## Table of density of states near the Fermi level and maximum shift of a host atom: point defects in crystals that contain lanthanum

This table holds the density of states near the Fermi level and maximum shift of a host atom of 9 point defects in crystals that contain lanthanum, calculated with PBE in VASP.

| crystal | crystal structure | defect | DOS within 0.4 eV of the Fermi level (states/eV per atom) | max. shift of a host atom (Å) |
|---|---|---|---|---|
| LaSe | rock salt | La interstitial, cell of 33 atoms | 0.6 | 0.37 |
| LaZn2 | cubic Laves | C interstitial, cell of 25 atoms | 0.6 | 0.28 |
| LaAl2Pb2 | P-3m1 | Al vacancy, cell of 29 atoms | 0.5 | 0.42 |
| LaRu2P2 | I4/mmm | P-on-Ru antisite, cell of 25 atoms | 0.5 | 0.62 |
| LaRu3C2 | P6/mmm | Ru-on-La antisite, cell of 36 atoms | 0.5 | 0.22 |
| La2Mg17 | P6_3/mmc | Mg-on-La antisite (18-fold site), cell of 38 atoms | 0.5 | 0.17 |
| LaSb2As3 | P-6m2 | H interstitial, cell of 25 atoms | 0.4 | 0.07 |
| La2CuAgSb4 | P-4m2 | Ag-on-Sb antisite (site 2 of 3), cell of 32 atoms | 0.3 | 0.10 |
| LaB2C2 | P4/mbm | B-on-C antisite, cell of 30 atoms | 0.2 | 0.11 |

The maximum shift of a host atom ranges from 0.07 Å for the H interstitial in LaSb2As3 to 0.62 Å for the P-on-Ru antisite in LaRu2P2. Sorting by maximum shift of a host atom roughly sorts by density of states near the Fermi level too, since larger maximum shifts of a host atom tend to come with higher densities of states near the Fermi level. One pair that does not fit is the P-on-Ru antisite in LaRu2P2 (maximum shift of a host atom 0.62 Å, density of states near the Fermi level 0.5 states/eV per atom) and the C interstitial in LaZn2 (maximum shift of a host atom 0.28 Å, density of states near the Fermi level 0.6 states/eV per atom). The maximum shift of a host atom of the P-on-Ru antisite in LaRu2P2 is larger, and still its density of states near the Fermi level is lower. Likewise, the B-on-C antisite in LaB2C2 does not follow the trend when set against the H interstitial in LaSb2As3: with 0.11 Å its maximum shift of a host atom is larger than the 0.07 Å of the H interstitial in LaSb2As3, and still its density of states near the Fermi level is lower (0.2 states/eV per atom vs. 0.4 states/eV per atom).